The table lists refractive index at 589 nm and median optical transition energy for 7 crystals that contain calcium, calculated with HSE06+BSE in VASP. Before the calculations, each structure was relaxed with HSE06.

| crystal | refractive index at 589 nm | median optical transition energy (eV) |
|---|---|---|
| CaTiO3 (cubic perovskite) | 2.5 | 6.0 |
| CaHF (P4/nmm) | 1.9 | 7.6 |
| CaHF (P4_222) | 1.8 | 7.2 |
| CaHF (P-43m) | 1.8 | 7.5 |
| Ca4H3F5 (P-43m) | 1.7 | 8.1 |
| SrCaTi2O6 (P4/mmm) | 2.5 | 6.0 |
| CaHF (half-Heusler) | 1.8 | 7.3 |

Where the median optical transition energy is higher, the refractive index at 589 nm is mostly lower. One exception is CaHF (P4/nmm) compared with CaHF (P4_222): its median optical transition energy is higher (7.6 eV against 7.2 eV), but its refractive index at 589 nm is higher (1.9 against 1.8).